Calculated values of volume per atom and Young's modulus for crystals that contain indium

I computed the volume per atom and Young's modulus of 8 crystals that contain indium at the PBEsol level with VASP, and the table below summarizes the values.

```
crystal            volume per atom (Å³)  Young's modulus (GPa)
MgGa3InCdO8 (R3m)                  11.6                  162.8
In2PN (P3m1)                       20.1                   82.8
ScGa2InO6 (P-3m1)                  11.3                  212.8
GaIn4As4P (R3m)                    26.5                   73.6
GaInCu2O4 (P2/m)                   12.3                  128.0
GaIn2As3 (P3m1)                    26.4                   76.4
In4BiSbP2 (Pmm2)                   30.4                   55.4
In3CoNi2 (Cmmm)                    16.7                  153.5
```

There is a general tendency for the Young's modulus to be lower when the volume per atom is larger. The tendency does not hold for In3CoNi2 and GaInCu2O4. The volume per atom of In3CoNi2 is larger (16.7 Å³, against 12.3 Å³ for GaInCu2O4). Its Young's modulus is higher (153.5 GPa, against 128.0 GPa). The Young's modulus ranges from 55.4 GPa for In4BiSbP2 to 212.8 GPa for ScGa2InO6.